For 15 crystals of three elements, the densities of states near the Fermi level were calculated with PW91 in ABINIT 10.8.3, and the results are collected in the table. Structural relaxation was done beforehand with PBE, a different method from that of the calculations themselves. The column for mean atomic mass is derived from the formula rather than from the calculations.

```
crystal,mean atomic mass (u),DOS within 0.2 eV of the Fermi level (states/eV per atom)
LuPtBi (half-Heusler),193.0,0.08
SnPbBi2 (P3m1),186.0,0.29
InAuSb2 (P3m1),138.8,0.59
GaSbAs2 (P-4m2),85.3,0.47
MnCu3Sb2 (P4mm),81.5,0.40
HfWSi4 (Amm2),79.1,0.46
HfTa2Si6 (C222),78.8,0.21
Ru2AsP (Pmc2_1),77.0,0.54
TiTa2Si6 (C222),64.3,0.24
TiWSi4 (Amm2),57.3,0.56
TaVO4 (Cmmm),49.3,0.53
Al2CoCu (P4/mmm),44.1,0.38
ScVSi2 (Pmma),38.0,0.88
Si6SnC (R3m),37.4,0.08
VAlC2 (P3m1),25.5,0.21
```

The mean atomic mass does not follow the density of states near the Fermi level in any clear way for these crystals.